# Computed values of minimum direct gaps for crystals of space group Cm

Listed in the table are the minimum direct gaps of 8 crystals of space group Cm, computed with PBE using the GPAW 26.7.0 code. Do not mistake the mean atomic mass for a computed property, because it comes straight from the formula of each crystal.

```json
[
  {"crystal": "Al3Ga2Sb3As2", "minimum direct gap (eV)": 0.386, "mean atomic mass (u)": 73.55},
  {"crystal": "Y2In3BN6", "minimum direct gap (eV)": 0.475, "mean atomic mass (u)": 51.43},
  {"crystal": "MgZn3Cd2O6", "minimum direct gap (eV)": 0.584, "mean atomic mass (u)": 45.10},
  {"crystal": "NaLaZr2O6", "minimum direct gap (eV)": 3.787, "mean atomic mass (u)": 44.03},
  {"crystal": "Y2Sc3InN6", "minimum direct gap (eV)": 0.665, "mean atomic mass (u)": 42.63},
  {"crystal": "Al2Ga3SbN6", "minimum direct gap (eV)": 0.565, "mean atomic mass (u)": 39.08},
  {"crystal": "Y2ScAlO6", "minimum direct gap (eV)": 3.806, "mean atomic mass (u)": 34.57},
  {"crystal": "Si4GeC5", "minimum direct gap (eV)": 2.009, "mean atomic mass (u)": 24.50}
]
```

Of all the crystals in the table, Y2ScAlO6 has the largest minimum direct gap, at 3.806 eV, and Al3Ga2Sb3As2 the smallest minimum direct gap, at 0.386 eV. If you sort the table by minimum direct gap, you will find that a larger minimum direct gap generally means a lower mean atomic mass. NaLaZr2O6 and Al2Ga3SbN6 are an example that does not fit. Although the minimum direct gap of NaLaZr2O6 is larger (3.787 eV, versus 0.565 eV for Al2Ga3SbN6), its mean atomic mass is higher (44.03 u, versus 39.08 u). The 3 crystals that contain oxygen have a mean minimum direct gap of 2.726 eV, while the rest average 0.820 eV.